Calculations with r2SCAN+D3(BJ) in VASP 6.6.1 supply the minimum direct gaps of 16 crystals of three elements, and these values make up the table below. It should be mentioned that the crystal structures had been relaxed with PBE+D3(BJ) before these values were calculated. Unlike the other columns, the mean atomic mass is not calculated but obtained from the formula of each crystal.

```
crystal           minimum direct gap (eV)  mean atomic mass (u)
InB6N7 (Fmm2)                         3.9                 19.84
MgSnO2 (Cm)                           2.8                 43.75
MgSn3O4 (P4mm)                        2.1                 55.55
CdSnO2 (P4/nmm)                       1.5                 65.78
Sn2SeS3 (P2_1/m)                      1.3                 68.76
Ga2TeSe (P3m1)                        0.7                 86.50
Ga3Te2Se (Cm)                         1.0                 90.56
BiSbBr6 (C2)                          2.6                101.27
Sb4Te5S (Pm)                          0.3                115.71
BiSbCl (Cm)                           0.5                122.06
Bi3SbSe6 (R-3m)                       0.2                122.25
InSbI6 (R3)                           1.9                124.75
BiSbBr (Cm)                           0.6                136.88
BiSbTe3 (P2_1/m)                      0.2                142.71
Bi2Te2Se (R-3m)                       0.3                150.43
Bi3SbTe6 (Cm)                         0.4                151.43
```

For the 6 crystals that contain tellurium, the mean minimum direct gap amounts to 0.5 eV, compared with 1.7 eV for the remainder of the table. The mean atomic mass and the minimum direct gap tend to move in opposite directions: where the mean atomic mass is higher, the minimum direct gap is mostly smaller. Consider, as a counterexample, InSbI6 and Ga2TeSe. The mean atomic mass is 124.75 u for InSbI6 and 86.50 u for Ga2TeSe, whereas the minimum direct gap is 1.9 eV and 0.7 eV, so the minimum direct gap of InSbI6 is larger despite its higher mean atomic mass.